Here you find 14 crystals of space group P-43m, each with its formation energy and Poisson's ratio. These numbers come from PBEsol calculations run in SIESTA 5.4.2.

| crystal | formation energy (eV/atom) | Poisson's ratio |
|---|---|---|
| Cu3AsSe4 | -0.002 | 0.39 |
| Cu4IBr3 | -0.254 | 0.39 |
| Cu3PSe4 | 0.012 | 0.38 |
| Zn3CdSe4 | -0.558 | 0.37 |
| Cu4I3Br | -0.212 | 0.37 |
| NaLi4Ag3S4 | -0.870 | 0.34 |
| In4SbAs3 | -0.155 | 0.30 |
| In4Sb3P | -0.082 | 0.30 |
| Mg3Cd5Si4 | 0.055 | 0.29 |
| Al4SbAs3 | -0.351 | 0.27 |
| Li4Zn4Sb3P | -0.328 | 0.26 |
| Si4Ge3C | 0.211 | 0.23 |
| Li4Zn4SbP3 | -0.453 | 0.23 |
| Si4GeC3 | 0.208 | 0.23 |

Si4Ge3C has the highest formation energy of all entries (0.211 eV/atom), while NaLi4Ag3S4 has the lowest (-0.870 eV/atom). The Poisson's ratio does not follow the formation energy in any clear way in this set. Splitting the table helps here: the 3 crystals that contain silicon have an average formation energy of 0.158 eV/atom, the other crystals one of -0.296 eV/atom.